# Calculated effective hole mass, band gap and mean nearest-neighbour distance of crystals of space group C2

For 11 crystals of space group C2, the table gives the effective hole mass, band gap and mean nearest-neighbour distance, all calculated in VASP 6.6.1 at the r2SCAN+D3(BJ) level.

| crystal | hole mass (mₑ) | band gap (eV) | mean nearest-neighbour distance (Å) |
|---|---|---|---|
| BiSbTe2Se | 0.4 | 0.314 | 2.79 |
| CuSbP2Se6 | 0.7 | 1.076 | 2.29 |
| Pt2SnSe4S2 | 0.7 | 0.945 | 2.47 |
| K2Hg3Si2S8 | 0.7 | 1.833 | 2.32 |
| K2Hg3Ge2S8 | 0.8 | 1.744 | 2.39 |
| AuSbP2Se6 | 0.8 | 1.264 | 2.28 |
| K2Hg3Sn2S8 | 0.9 | 1.605 | 2.50 |
| K2Hg3Pb2S8 | 0.9 | 1.043 | 2.53 |
| TiZnAs2S8 | 1.0 | 0.590 | 2.20 |
| NaSbP2Se6 | 1.1 | 1.427 | 2.33 |
| TiBr3Cl | 1.1 | 1.900 | 2.38 |

The effective hole mass doesn't follow the mean nearest-neighbour distance in any obvious pattern across this table.